### Computed band gap, lattice parameter a and density of crystals of space group Pnnm that contain sulfur

The values of band gap, lattice parameter a and density shown here for 6 crystals of space group Pnnm that contain sulfur come from r2SCAN calculations carried out in VASP.

```
crystal,band gap (eV),a (Å),density (g/cm³)
FeS2,1.30,4.428,4.9
OsS2,0.33,4.559,9.0
RuS2,0.96,4.560,6.0
InS,1.83,4.715,4.9
AlS,2.13,5.530,2.1
LaAuS2,1.93,6.260,6.5
```

Of all the entries, LaAuS2 comes out with the largest lattice parameter a (6.260 Å) and FeS2 with the smallest lattice parameter a (4.428 Å). On the whole, crystals with a larger band gap also have a larger lattice parameter a, though the trend is not strict. This does not hold for FeS2 and OsS2. The band gap of FeS2 is larger (1.30 eV against 0.33 eV), but its lattice parameter a of 4.428 Å is smaller than the 4.559 Å of OsS2.